Computed ionisation energy and minimum direct gap for films that contain barium

The ionisation energy and minimum direct gap of 6 films that contain barium are given below. Each value is a calculated result. The calculations used PBE in CP2K. The geometry of each crystal was first relaxed with r2SCAN.

| crystal | crystal structure | film | ionisation energy (eV) | minimum direct gap (eV) |
|---|---|---|---|---|
| BaAgBi(11-20) | P6_3/mmc | 4.9 Å | 3.6 | 0.847 |
| BaNa2S2(11-20) | P-3m1 | 6.8 Å | 4.1 | 2.018 |
| Ba2YTaO6(110) | Fm-3m | 11.9 Å | 5.2 | 2.362 |
| BaCSNCl(010) | P2_1/m | 7.0 Å | 5.4 | 3.906 |
| BaClF(100) | P4/nmm | 8.7 Å | 6.3 | 5.131 |
| BaSrF4(100) | P4/nmm | 8.4 Å | 6.4 | 5.548 |

Rank the crystals by ionisation energy. Rank them again by minimum direct gap. The two rankings match without exception.